## Computed substitution energy, gap between filled and empty levels, distance to the site's neighbours and change in volume per atom across point defects in crystals that contain hydrogen

Below are 8 point defects in crystals that contain hydrogen. For each, the table gives substitution energy, gap between filled and empty levels, distance to the site's neighbours and change in volume per atom, calculated with PBEsol in VASP.

```json
[
  {"crystal": "LiH2N", "crystal structure": "I-4", "defect": "Cd-doped, cell of 32 atoms", "substitution energy (eV)": 3.178, "gap between filled and empty levels (eV)": 0.000, "mean distance to neighbours (Å)": 2.2985, "change in volume (%)": 17.442},
  {"crystal": "GaHO2", "crystal structure": "Pmn2_1", "defect": "Sn-doped, cell of 32 atoms", "substitution energy (eV)": 2.558, "gap between filled and empty levels (eV)": 0.000, "mean distance to neighbours (Å)": 2.1574, "change in volume (%)": 5.457},
  {"crystal": "CaH2CClO3", "crystal structure": "C2/m", "defect": "La-doped, cell of 32 atoms", "substitution energy (eV)": -0.055, "gap between filled and empty levels (eV)": 0.047, "mean distance to neighbours (Å)": 2.4904, "change in volume (%)": 2.307},
  {"crystal": "Mg3H3N", "crystal structure": "Pm-3m", "defect": "Cd-doped, cell of 28 atoms", "substitution energy (eV)": 2.183, "gap between filled and empty levels (eV)": 2.312, "mean distance to neighbours (Å)": 2.1785, "change in volume (%)": 2.195},
  {"crystal": "SrGaSiH", "crystal structure": "P3m1", "defect": "Al-doped, cell of 36 atoms", "substitution energy (eV)": 0.014, "gap between filled and empty levels (eV)": 0.278, "mean distance to neighbours (Å)": 1.7534, "change in volume (%)": 0.210},
  {"crystal": "Cs2PtH6", "crystal structure": "Fm-3m", "defect": "Fe-doped, cell of 36 atoms", "substitution energy (eV)": 3.502, "gap between filled and empty levels (eV)": 0.000, "mean distance to neighbours (Å)": 1.5915, "change in volume (%)": -0.746},
  {"crystal": "YbH2", "crystal structure": "Pnma", "defect": "Lu-doped, cell of 48 atoms", "substitution energy (eV)": 0.552, "gap between filled and empty levels (eV)": 0.000, "mean distance to neighbours (Å)": 2.1861, "change in volume (%)": -1.072},
  {"crystal": "NaCaSiHO4", "crystal structure": "P2_1", "defect": "Li-doped, cell of 32 atoms", "substitution energy (eV)": -0.251, "gap between filled and empty levels (eV)": 4.635, "mean distance to neighbours (Å)": 2.3429, "change in volume (%)": -1.461}
]
```

Substitution energy and gap between filled and empty levels tend to move in opposite directions. Where the substitution energy is higher, the gap between filled and empty levels is mostly smaller. One exception is Cd-doped Mg3H3N compared with La-doped CaH2CClO3. The substitution energy of Cd-doped Mg3H3N is higher (2.183 eV against -0.055 eV). Its gap between filled and empty levels, 2.312 eV, is still larger than the 0.047 eV of La-doped CaH2CClO3.

Neutral defects are considered. Atoms are exchanged with the pure elements when the energies are computed.